We calculated the minimum direct gap, electron affinity, surface energy and ionisation energy of 10 films with (100) faces that contain oxygen with PBEsol, using SIESTA, and the results are collected in the following table.

| crystal | crystal structure | film | minimum direct gap (eV) | electron affinity (eV) | surface energy (J/m²) | ionisation energy (eV) |
|---|---|---|---|---|---|---|
| SnSiO4(100) | Pmn2_1 | 7.4 Å | 0.409 | 5.95 | 1.652 | 6.358 |
| Nb2SeCO2(100) | P2_1 | 16.3 Å | 0.740 | 5.89 | 0.433 | 6.507 |
| HfO2(100) | I4_1/amd | 4.0 Å | 4.571 | 2.64 | 1.033 | 6.974 |
| ZrHfO4(100) | P2_1 | 10.1 Å | 3.422 | 3.63 | 1.940 | 6.986 |
| LaNbSi2O8(100) | I-4m2 | 6.9 Å | 2.594 | 4.63 | 0.579 | 7.160 |
| ZrO2(100) | P4_2/mnm | 7.4 Å | 3.606 | 3.84 | 1.318 | 7.307 |
| ZrTiO4(100) | Pmn2_1 | 5.8 Å | 4.071 | 3.27 | 0.417 | 7.343 |
| SnO2(100) | Pbcn | 4.8 Å | 1.048 | 6.61 | 1.664 | 7.659 |
| TiO2(100) | P4_2/mnm | 4.6 Å | 3.271 | 4.61 | 0.843 | 7.886 |
| MgTa2O6(100) | P4_2/mnm | 7.1 Å | 3.151 | 4.84 | 1.282 | 7.919 |

The ionisation energy is highest for MgTa2O6(100) (7.919 eV) and lowest for SnSiO4(100) (6.358 eV). In the present data, the minimum direct gap gives no reliable indication of the ionisation energy.